For 11 point defects in crystals that contain sulfur we have calculated the density of states near the Fermi level, change in volume per atom and distance to the site's neighbours with PBEsol, using VASP, and the results are collected in the following table.

```
crystal   crystal structure                                             defect  DOS within 0.4 eV of the Fermi level (states/eV per atom)  change in volume (%)  mean distance to neighbours (Å)
Ti2CuS4              spinel                         Sn-doped, cell of 28 atoms                                                       0.40                   2.3                             2.59
KCu4S3               P4/mmm                          I-doped, cell of 32 atoms                                                       0.41                   3.7                             2.83
CuAsS                  Pnma                                           12.5% Zn                                                       0.13                   1.2                             2.38
LiScTaS4               P2/m                                             25% Cl                                                       0.38                   8.6                             2.90
Cr2CuS4              spinel                         Li-doped, cell of 28 atoms                                                       0.44                   1.1                             2.29
Cd3SeS2              I4/mmm                                             25% As                                                       0.32                   1.5                             2.77
PdPtTeS                Pmm2                                             25% Sb                                                       0.36                   0.0                             2.55
NiSbS                 P2_13                                           12.5% Pb                                                       0.46                   0.6                             2.64
NiS               NiAs type  5.56% P, −1.5% biaxial strain in the (0001) plane                                                       0.67                  −0.2                             2.26
Hg2TeS                  R3m                         Cu-doped, cell of 28 atoms                                                       0.16                  −3.0                             2.45
TlNi2S2              I4/mmm                         Mn-doped, cell of 25 atoms                                                       0.88                   0.5                             2.18
```

On the whole, the distance to the site's neighbours is larger where the change in volume per atom is larger. This is a tendency, not a strict law. Li-doped Cr2CuS4 is an exception: its change in volume per atom is larger than that of PdPtTeS with 25% Sb (1.1 % against 0.0 %), yet its distance to the site's neighbours is smaller, 2.29 Å against 2.55 Å. Another departure concerns Mn-doped TlNi2S2 and Cu-doped Hg2TeS. Although Mn-doped TlNi2S2 has the larger change in volume per atom of the two, 0.5 % as opposed to −3.0 %, it shows the smaller distance to the site's neighbours: 2.18 Å against 2.45 Å for Cu-doped Hg2TeS.